# Table of ionisation energy, electron affinity and minimum direct gap for films that contain nitrogen

This table contains calculated ionisation energy, electron affinity and minimum direct gap for 11 films that contain nitrogen. Method: HSE06. Program: VASP. Structures: relaxed with PBEsol prior to the calculations reported here.

```
crystal          crystal structure                     film  ionisation energy (eV)  electron affinity (eV)  minimum direct gap (eV)
Li3Mg4AgN4(101)                  –  12 Å, Ag at the surface                   3.665                    2.67                    0.997
YScN2(110)                  P4/mmm                    7.0 Å                   3.661                    2.56                    1.103
YScAlN3(11-20)                P3m1                    4.8 Å                   3.853                    2.40                    1.457
Li4NF(001)                  I4_1/a                    9.8 Å                   2.983                    1.38                    1.738
BaHfN2(11-20)                  R3m                    3.6 Å                   3.673                    1.80                    1.873
Al2In2PN3(010)                  Cm                    5.3 Å                   5.957                    4.10                    1.897
ScAlN2(11-20)                    –   8 Å, Al at the surface                   4.238                    2.50                    2.013
Al2PN(11-20)                  P3m1                    6.9 Å                   5.797                    3.40                    2.399
Sc2Al5N7(110)                    –  11 Å, Sc at the surface                   4.058                    1.70                    2.535
AlN(001)                 rock salt                    8.1 Å                   5.616                    1.30                    4.312
ZrNF(110)             half-Heusler                    7.3 Å                   5.962                    1.52                    4.518
```

The minimum direct gap is largest for ZrNF(110) (4.518 eV) and smallest for Li3Mg4AgN4(101) (0.997 eV). Where the minimum direct gap is larger, the ionisation energy is mostly higher as well. Against the trend, Sc2Al5N7(110), although its minimum direct gap (2.535 eV) is larger than that of Al2In2PN3(010) (1.897 eV), has an ionisation energy of 4.058 eV, which is lower than the 5.957 eV of Al2In2PN3(010). For BaHfN2(11-20) and Al2In2PN3(010), the minimum direct gap is 1.873 eV and 1.897 eV respectively, nearly the same, whereas the ionisation energy is 3.673 eV and 5.957 eV.